The table below lists the work function and net spin moment per atom of 14 films with (001) faces, calculated with PBEsol in Quantum ESPRESSO.

```
crystal        crystal structure                     film  work function (eV)  net moment per atom (μB)
Co(001)                        –  10 Å, Co at the surface               4.785                     1.710
FeNi(001)                   Pmma                   12.9 Å               4.613                     1.659
InFe(001)                      –   7 Å, Fe at the surface               4.371                     1.296
Al3Fe4(001)                    –  10 Å, Al at the surface               3.756                     1.129
CoNiCu(001)                    –  11 Å, Ni at the surface               4.789                     0.812
Ni2Pd(001)                  C2/c                    4.2 Å               5.221                     0.619
MnS2(001)                  Fd-3m                    4.7 Å               5.463                     0.570
NiPd(001)                   C2/m                   17.3 Å               5.005                     0.536
Sr2CrO4(001)              I4/mmm                   18.8 Å               2.533                     0.281
Mg2MnB6(001)                C2/m                   12.3 Å               3.697                     0.263
AlCo(001)                  P2_13                    9.1 Å               4.594                     0.240
NiCu2(001)                     –  11 Å, Ni at the surface               5.060                     0.182
FeNi3Si4(001)                  –   9 Å, Fe at the surface               4.625                     0.116
BaSrCuO3(001)                  –  13 Å, Sr at the surface               2.330                     0.018
```

The work function ranges from 2.330 eV for BaSrCuO3(001) to 5.463 eV for MnS2(001). Comparing the work function with the net spin moment per atom, there is no clear relation between them for this set of crystals.